## Table of electron affinity and band gap: films that contain silicon

The table below lists the electron affinity and band gap of 10 films that contain silicon, all calculated with r2SCAN+rVV10 in VASP 6.6.1. The geometries were taken from an earlier relaxation performed with r2SCAN.

```
crystal        crystal structure              film  electron affinity (eV)  band gap (eV)
MgSiN2(11-20)               R-3m             5.7 Å                     2.2          2.679
SiO2(100)               I4_1/amd             7.0 Å                     2.3          5.208
SiSn(11-20)             wurtzite   4.2 Å, H-capped                     2.6          2.950
MgSiO3(11-20)                R3c             7.3 Å                     2.7          4.290
SiGe(110)            zinc blende  21.8 Å, H-capped                     3.6          0.934
SiGe3(100)                  C2/m  19.5 Å, H-capped                     3.6          0.913
Si5Sn(010)                  Imm2  11.9 Å, H-capped                     3.6          0.784
ZnSiN2(11-20)               P3m1             9.1 Å                     3.9          1.373
SiGe2C(11-20)               P3m1             3.5 Å                     4.4          0.190
MgSiAs2(110)               I-42d             6.3 Å                     4.7          0.595
```

In general, the electron affinity falls as the band gap rises, though not in every case. MgSiO3(11-20) and MgSiN2(11-20) run counter to this tendency. MgSiO3(11-20) has the larger band gap of the two, 4.290 eV against 2.679 eV, but a larger electron affinity, 2.7 eV against 2.2 eV.